## Computed band gaps of selected crystals that contain oxygen

GPAW calculations at the r2SCAN+D3(BJ) level gave the band gaps of 10 crystals that contain oxygen shown in the table. The geometries were taken from earlier relaxations with PBE+D3(BJ). The mean atomic mass is not a result of the calculations. It follows directly from the chemical formula.

```
crystal   structure  band gap (eV)  mean atomic mass (u)
AuBiO2         P4mm          0.000                109.49
InAuO2         P4mm          0.000                 85.95
As2IBrO2       P4mm          0.568                 64.77
Bi2Te2O      P4/nmm          0.767                137.83
ZnO        P6_3/mmc          1.053                 40.69
ZnO        P4_2/mnm          1.181                 40.69
TlSbO2         P4mm          1.364                 89.53
GeO2           I4/m          3.307                 34.88
AlHO2          Pnma          6.701                 15.00
AlHO2          Pnnm          7.010                 15.00
```

The band gap and the mean atomic mass tend to change in opposite directions: crystals with a larger band gap mostly have a lower mean atomic mass. The trend is broken by Bi2Te2O and InAuO2. With 0.767 eV, Bi2Te2O has a larger band gap than InAuO2 with 0.000 eV, but the mean atomic mass of Bi2Te2O (137.83 u) is higher than that of InAuO2 (85.95 u).